# Crystals of 5 elements: shear modulus and transverse speed of sound

Below are the shear modulus and transverse speed of sound of 15 crystals of 5 elements. All values come from calculations with PBEsol in the unnamed plane-wave code.

<table>
<tr><th>crystal</th><th>structure</th><th>shear modulus (GPa)</th><th>transverse speed of sound (km/s)</th></tr>
<tr><td>Al2GaInSbAs3</td><td>Cm</td><td>32.90</td><td>2.6</td></tr>
<tr><td>MgHf4ZnI2N6</td><td>I4/mmm</td><td>61.59</td><td>2.6</td></tr>
<tr><td>ZnCu2SiSe2S2</td><td>C2</td><td>33.54</td><td>2.6</td></tr>
<tr><td>Cu2HgSiSe3S</td><td>Cm</td><td>26.23</td><td>2.1</td></tr>
<tr><td>Co2Cu2AgAuSn2</td><td>Pmmm</td><td>50.57</td><td>2.1</td></tr>
<tr><td>Mg2Zn2SiSnO8</td><td>Imm2</td><td>61.97</td><td>3.5</td></tr>
<tr><td>Ge3Sn3Te3SeS2</td><td>Cm</td><td>28.45</td><td>2.2</td></tr>
<tr><td>Al3In3Sb2As3P</td><td>P31m</td><td>29.05</td><td>2.5</td></tr>
<tr><td>Zn3In3AsP2Te3</td><td>Cm</td><td>26.25</td><td>2.2</td></tr>
<tr><td>MgTiZnSnO6</td><td>R3</td><td>60.82</td><td>3.4</td></tr>
<tr><td>Sn2Pb2TeSe2S</td><td>P4/mmm</td><td>27.75</td><td>2.0</td></tr>
<tr><td>AlTlCu2SeS3</td><td>P1</td><td>26.47</td><td>2.2</td></tr>
<tr><td>AlGaInB5N8</td><td>Pm</td><td>112.99</td><td>4.9</td></tr>
<tr><td>BaSrZrTiO6</td><td>F-43m</td><td>100.05</td><td>4.2</td></tr>
<tr><td>CaMg2ZnCd2O6</td><td>Cm</td><td>27.42</td><td>2.4</td></tr>
</table>

Of all entries, AlGaInB5N8 shows the highest shear modulus and Cu2HgSiSe3S the lowest, with 112.99 GPa and 26.23 GPa respectively. The shear modulus and the transverse speed of sound tend to rise together: crystals with a higher shear modulus mostly show a higher transverse speed of sound. An exception is Co2Cu2AgAuSn2 against CaMg2ZnCd2O6: Co2Cu2AgAuSn2 has the higher shear modulus of the two (50.57 GPa against 27.42 GPa), yet its transverse speed of sound of 2.1 km/s is lower than that of CaMg2ZnCd2O6 (2.4 km/s). Likewise, Sn2Pb2TeSe2S has a higher shear modulus than Zn3In3AsP2Te3 (27.75 GPa and 26.25 GPa, respectively), but the transverse speed of sound of Sn2Pb2TeSe2S is lower, at 2.0 km/s against 2.2 km/s. Averaged over the 5 crystals that contain selenium, the shear modulus comes to 28.49 GPa. For the others the mean is 56.36 GPa.